The table lists the degree of spin polarisation near the Fermi level, net spin moment per atom and Fermi velocity of 7 crystals that contain tin, calculated with MS2 in VASP 6.6.1. We relax all structures with PBE before these calculations.

```
crystal   structure  degree of spin polarisation (%)  net moment per atom (μB)  mean Fermi velocity (×10⁵ m/s)
TiSiSnC        P3m1                             16.0                       0.1                            2.28
TiSn          P-3m1                             29.3                       0.6                            2.98
VSiSnC         P3m1                             36.0                       0.8                            3.67
MnAlNiSn      F-43m                             15.7                       1.0                            4.15
MnGaNiSn      F-43m                             43.0                       1.0                            5.45
MnInNiSn      F-43m                             36.4                       1.0                            5.31
MnNiGeSn      F-43m                              6.5                       1.1                            4.36
```

Crystals with a larger net spin moment per atom mostly have a higher Fermi velocity as well. The trend fails for MnNiGeSn against MnGaNiSn: MnNiGeSn leads in net spin moment per atom (1.1 μB against 1.0 μB), but its Fermi velocity is lower (4.36 ×10⁵ m/s against 5.45 ×10⁵ m/s). Splitting the table, the 4 crystals that contain nickel give a mean Fermi velocity of 4.82 ×10⁵ m/s, the remaining ones 2.98 ×10⁵ m/s.